**Table of change in volume per atom, distance to the site's neighbours and density of states near the Fermi level for a set of point defects in crystals that contain zirconium**

The table below lists the change in volume per atom, distance to the site's neighbours and density of states near the Fermi level of 9 point defects in crystals that contain zirconium, all calculated with r2SCAN in VASP 6.6.1.

```
crystal      crystal structure                      defect  change in volume (%)  mean distance to neighbours (Å)  DOS within 0.4 eV of the Fermi level (states/eV per atom)
Zr3NbC4                   R-3m  Hf-doped, cell of 32 atoms                  0.64                           2.3070                                                       0.20
ZrHfN2                   P-6m2                     12.5% P                  6.13                           2.5892                                                       0.25
ZrAl3                   I4/mmm                      25% Ta                 -2.54                           2.8577                                                       0.26
ZrN                  NiAs type                     12.5% P                  6.69                           2.4691                                                       0.27
Zr3Ta3Al2C4              P-3m1                     8.33% N                 -0.47                           2.2578                                                       0.31
ZrTiSi2                 Pmn2_1                    12.5% Ta                  0.03                           2.6656                                                       0.34
ZrTiAl2Sb2                F222                    8.33% As                 -1.13                           3.1191                                                       0.42
ZrPtSi2                 Pmn2_1                      25% As                  9.40                           2.9147                                                       0.46
Zr2Ag                   I4/mmm                    11.1% In                  1.09                           3.1345                                                       0.72
```

Sorting by change in volume per atom leaves the density of states near the Fermi level without a clear pattern.